### The electron affinity, ionisation energy and band gap of films with (0001) faces that contain oxygen

For 18 films with (0001) faces that contain oxygen, the electron affinity, ionisation energy and band gap were calculated with PBE using GPAW, and the results are collected in the following table. Prior to the calculations reported here, each structure was relaxed with PBEsol.

```
crystal,crystal structure,film,electron affinity (eV),ionisation energy (eV),band gap (eV)
Li2MnO2(0001),P-3m1,15.7 Å,1.3,1.6,0.22
Mg2Pt3O8(0001),R-3m,4.8 Å,2.9,4.5,1.63
In2O3(0001),R-3c,7.2 Å,5.0,6.7,1.67
ScAl3O6(0001),–,"9 Å, Sc at the surface",1.1,2.8,1.71
SnO2(0001),P3_221,10.4 Å,5.5,7.3,1.79
GaInO3(0001),R-3,18.8 Å,4.4,6.2,1.81
Al3InO6(0001),–,"9 Å, In at the surface",2.5,4.4,1.96
GeO2(0001),P3_221,5.7 Å,6.0,8.1,2.17
Si5Se2O8(0001),–,"9 Å, Se at the surface",4.0,6.4,2.44
Si2SeO3(0001),–,"7 Å, Se at the surface",3.6,6.1,2.53
Si2SO3(0001),–,"7 Å, S at the surface",3.8,6.8,3.07
TiZnO3(0001),R-3,9.2 Å,3.2,6.4,3.21
Lu2O3(0001),P-3m1,17.2 Å,2.7,6.4,3.71
SiO2(0001),–,"9 Å, O at the surface",4.6,8.4,3.80
AlGaO3(0001),R-3,17.7 Å,2.7,6.6,3.84
Al3GaO6(0001),–,"9 Å, Ga at the surface",2.3,6.3,3.96
LiNbO3(0001),R-3,18.9 Å,2.7,6.7,4.00
CO2(0001),P3_221,7.7 Å,3.4,8.8,5.35
```

On the whole, a larger electron affinity goes with a higher ionisation energy in this table. For GaInO3(0001) and LiNbO3(0001) the tendency does not hold. With 4.4 eV, the electron affinity of GaInO3(0001) is larger than the 2.7 eV of LiNbO3(0001), yet its ionisation energy, 6.2 eV, is lower than 6.7 eV.

Another counterexample is provided by In2O3(0001) and CO2(0001). With 5.0 eV, In2O3(0001) has a larger electron affinity than CO2(0001), which has 3.4 eV, but the ionisation energy of In2O3(0001), 6.7 eV, is lower than that of CO2(0001), 8.8 eV. GeO2(0001) has the largest electron affinity in the table, 6.0 eV, and ScAl3O6(0001) the smallest electron affinity, 1.1 eV.